Tabulated transverse speed of sound, volume per atom and shear modulus of crystals of three elements

For 9 crystals of three elements, the transverse speed of sound, volume per atom and shear modulus were calculated with PET-OMat-S in UPET. The results are given in the following table.

| crystal | transverse speed of sound (km/s) | volume per atom (Å³) | shear modulus (GPa) |
|---|---|---|---|
| FeCoB2 (I-4m2) | 4.52 | 7.904 | 146.68 |
| VWC (Pna2_1) | 3.43 | 11.809 | 136.05 |
| Zn5SeS4 (R3m) | 2.77 | 20.869 | 32.53 |
| FeCoNi (Pmc2_1) | 2.74 | 11.058 | 65.40 |
| In3AsP2 (Imm2) | 2.46 | 27.468 | 29.41 |
| AlCoAg2 (R-3m) | 1.97 | 15.617 | 31.09 |
| In6Sb5As (Cm) | 1.84 | 35.348 | 18.25 |
| K4PbP2 (R-3m) | 1.79 | 39.151 | 8.25 |
| Cd3HgSe4 (P-43m) | 1.58 | 30.134 | 14.59 |

Of the crystals in the table, FeCoB2 has the highest transverse speed of sound, at 4.52 km/s, and Cd3HgSe4 has the lowest, at 1.58 km/s. The data indicate that transverse speed of sound and shear modulus tend to increase together. A higher transverse speed of sound is mostly accompanied by a higher shear modulus. One exception is Zn5SeS4, compared with FeCoNi. Although the transverse speed of sound of Zn5SeS4 is higher (2.77 km/s against 2.74 km/s), its shear modulus (32.53 GPa) is lower than that of FeCoNi (65.40 GPa).